**Mean nearest-neighbour distance and effective electron mass of crystals that contain indium**

Using the unnamed code at the HISS+SOC level, we obtained the mean nearest-neighbour distance and effective electron mass of 6 crystals that contain indium, as listed below. Only the mean atomic mass is derived from the formula, not from the calculations.

| crystal | mean nearest-neighbour distance (Å) | electron mass (mₑ) | mean atomic mass (u) |
|---|---|---|---|
| Al4In2Sb4AsP (Cm) | 2.593 | 0.16 | 78 |
| Al5GaIn2Sb4As4 (P1) | 2.528 | 0.30 | 76 |
| Al5Ga2InSb4As4 (P1) | 2.520 | 0.28 | 73 |
| In5As4P (Imm2) | 2.591 | 0.05 | 90 |
| Al3Ga2InP6 (P3m1) | 2.375 | 0.31 | 43 |
| Al3Ga2InSb6 (P3m1) | 2.667 | 0.09 | 89 |

Al3Ga2InP6 shows the largest effective electron mass in the set, 0.31 mₑ, and In5As4P the smallest, 0.05 mₑ. With few exceptions, the effective electron mass is smaller where the mean atomic mass is higher. One departure from this trend involves Al5GaIn2Sb4As4 and Al5Ga2InSb4As4: although the mean atomic mass of Al5GaIn2Sb4As4 is higher (76 u versus 73 u), its effective electron mass, 0.30 mₑ, is larger than that of Al5Ga2InSb4As4, 0.28 mₑ.